Calculations with PBE in the unnamed plane-wave code supply the volume per atom and density of 13 crystals that contain titanium, and the table collects the results. Unlike the other columns, the mean atomic mass is not computed from the calculations. It is fixed by the formula alone.

| crystal | structure | volume per atom (Å³) | mean atomic mass (u) | density (g/cm³) |
|---|---|---|---|---|
| TiTa2 | cubic Laves | 19.08 | 136.59 | 11.89 |
| Ti2OsC6 | Fm-3m | 8.38 | 39.78 | 7.88 |
| TiSe | CsCl type | 16.44 | 63.42 | 6.41 |
| TiTe2 | rutile | 28.67 | 101.02 | 5.85 |
| Ti4Mo | I4/m | 16.89 | 57.48 | 5.65 |
| TiWSi3 | P6/mmm | 20.46 | 63.19 | 5.13 |
| SrTi2O4 | spinel | 13.24 | 35.34 | 4.43 |
| Ti4AlC3 | P6_3/mmc | 12.12 | 31.81 | 4.36 |
| Ti5C | F-43m | 15.96 | 41.89 | 4.36 |
| Ti2RuGe5 | Pmmm | 27.94 | 69.99 | 4.16 |
| TiAl | P4/mmm | 16.23 | 37.42 | 3.83 |
| TiB4 | P-43m | 10.53 | 18.22 | 2.87 |
| K2Ti | cubic Laves | 39.78 | 42.02 | 1.75 |

K2Ti stands out with a volume per atom of 39.78 Å³, the largest in the table, while the volume per atom of Ti2OsC6, at 8.38 Å³, is the smallest. A general trend links the two properties, in that a higher mean atomic mass usually comes with a larger volume per atom.

A counterexample is provided by TiTa2, whose mean atomic mass of 136.59 u is higher than the 42.02 u of K2Ti, while its volume per atom (19.08 Å³) is nevertheless smaller than the 39.78 Å³ of K2Ti. The same reversal appears when Ti2OsC6 is compared with SrTi2O4. The mean atomic mass of Ti2OsC6, 39.78 u, is higher than that of SrTi2O4, 35.34 u, whereas the volume per atom of Ti2OsC6 is smaller, at 8.38 Å³ against 13.24 Å³. A close similarity in mean atomic mass does not guarantee one in volume per atom. Ti5C (41.89 u) and K2Ti (42.02 u) are a case in point, with a volume per atom of 15.96 Å³ and 39.78 Å³.